This table summarises the density and volume per atom of 8 crystals of space group Cmcm that contain sulfur. The values are not measured but were calculated with MACE-MPA-0 in MACE 0.3.16. The column of mean atomic mass is obtained from the formula of each crystal rather than from the calculations.

```json
[
  {"crystal": "CaTe4S", "density (g/cm³)": 4.34, "mean atomic mass (u)": 97, "volume per atom (Å³)": 37.18},
  {"crystal": "FeSO4", "density (g/cm³)": 3.42, "mean atomic mass (u)": 25, "volume per atom (Å³)": 12.31},
  {"crystal": "CuBiSCl2", "density (g/cm³)": 5.46, "mean atomic mass (u)": 75, "volume per atom (Å³)": 22.82},
  {"crystal": "CaCoSO", "density (g/cm³)": 3.76, "mean atomic mass (u)": 37, "volume per atom (Å³)": 16.25},
  {"crystal": "SrCoSO", "density (g/cm³)": 4.56, "mean atomic mass (u)": 49, "volume per atom (Å³)": 17.73},
  {"crystal": "RbFe2S3", "density (g/cm³)": 3.68, "mean atomic mass (u)": 49, "volume per atom (Å³)": 22.08},
  {"crystal": "BaCoSO", "density (g/cm³)": 5.10, "mean atomic mass (u)": 61, "volume per atom (Å³)": 19.90},
  {"crystal": "SnS", "density (g/cm³)": 4.89, "mean atomic mass (u)": 75, "volume per atom (Å³)": 25.58}
]
```

The mean atomic mass and the volume per atom rise together in most cases, though not in every pair of crystals. BaCoSO departs from this trend. Its mean atomic mass is higher than that of RbFe2S3 (61 u against 49 u), yet its volume per atom is smaller (19.90 Å³ against 22.08 Å³).

At the extremes of the table are CaTe4S, whose volume per atom of 37.18 Å³ is the largest volume per atom listed, and FeSO4, whose volume per atom of 12.31 Å³ is the smallest volume per atom. Separating out the 4 crystals that contain oxygen gives a mean volume per atom of 16.55 Å³ for this group and 26.91 Å³ for the others. The series CaCoSO 16.25 Å³, SrCoSO 17.73 Å³, BaCoSO 19.90 Å³, in which one element descends its group, shows a volume per atom that increases throughout. These calculations leave open whether each crystal can be prepared. Some of the structures considered are known only on paper.